Computed distance to the site's neighbours and change in volume per atom of point defects in crystals that contain barium

Calculations with MACE-MPA-0, performed in MACE, yield the distance to the site's neighbours and change in volume per atom of the 8 point defects in crystals that contain barium listed below.

```
crystal,crystal structure,defect,mean distance to neighbours (Å),change in volume (%)
Ba4Nb2O9,P6_3/m,"Ti-doped, cell of 30 atoms",1.861,-1.4
BaSrHfTiO6,I-4,"Ta-doped, cell of 40 atoms",2.005,1.2
Ba2ZrTiO6,Fm-3m,8.33% N,2.088,2.0
BaCu2O2,I4_1/amd,"S-doped, cell of 30 atoms",2.109,3.8
BaZn2O3,Immm,5.56% In,2.149,1.3
BaNaPdH3,P6_3/mmc,"Ca-doped, cell of 36 atoms",2.330,0.6
BaSrVSbO6,F-43m,"La-doped, cell of 40 atoms",2.795,0.5
BaSnO3,cubic perovskite,"Ca-doped, cell of 40 atoms",2.911,-1.0
```

The largest distance to the site's neighbours in the table belongs to Ca-doped BaSnO3, with 2.911 Å, and the smallest to Ti-doped Ba4Nb2O9, with 1.861 Å. Within this table, the change in volume per atom and the distance to the site's neighbours show no clear relation.